For 7 crystals of space group R-3m I calculated the minimum optical phonon frequency and elastic constant C33 with PBEsol, using VASP 6.6.1. The results are in the table below. Mean atomic masses are not from the calculations but from the formulas.

```
crystal  min. optical phonon at Γ (cm⁻¹)  C33 (GPa)  mean atomic mass (u)
RbBiSe2                             56.2       57.9                 113.1
CdPb3S4                             41.6       92.9                 107.8
BaHgF4                              47.9      109.2                  69.0
Sr2PCl                              92.4       45.1                  60.4
SrMgS2                             137.5      113.6                  44.0
NaTiS2                             151.9      111.8                  33.7
KCoO2                              145.8      252.9                  32.5
```

Crystals with a higher mean atomic mass mostly have a lower elastic constant C33, though not in every case. One case against the trend: for CdPb3S4 the mean atomic mass is 107.8 u and the elastic constant C33 is 92.9 GPa, for Sr2PCl the mean atomic mass is 60.4 u and the elastic constant C33 is 45.1 GPa. The higher mean atomic mass here comes with the higher elastic constant C33. The highest elastic constant C33 in the table belongs to KCoO2 (252.9 GPa), the lowest to Sr2PCl (45.1 GPa).